Density and volume per atom of elemental crystals: calculated values

The following table holds the density and volume per atom of 6 elemental crystals. The values come from calculations in Quantum ESPRESSO with PBEsol+D3(BJ).

| crystal | density (g/cm³) | volume per atom (Å³) |
|---|---|---|
| Al (fcc) | 2.9 | 15.7 |
| In (hcp) | 7.8 | 24.3 |
| Nb (fcc) | 8.8 | 17.5 |
| Cu (Cmcm) | 9.2 | 11.5 |
| Bi (R-3m) | 10.5 | 33.1 |
| Ir (fcc) | 23.1 | 13.8 |

Within this table, knowing the density of a crystal does not indicate its volume per atom. Density is the mean atomic mass divided by the volume per atom. With the mass in u and the volume in Å³, multiplying by 1.6605 gives g/cm³. The volume per atom is largest for Bi, at 33.1 Å³, and smallest for Cu, at 11.5 Å³.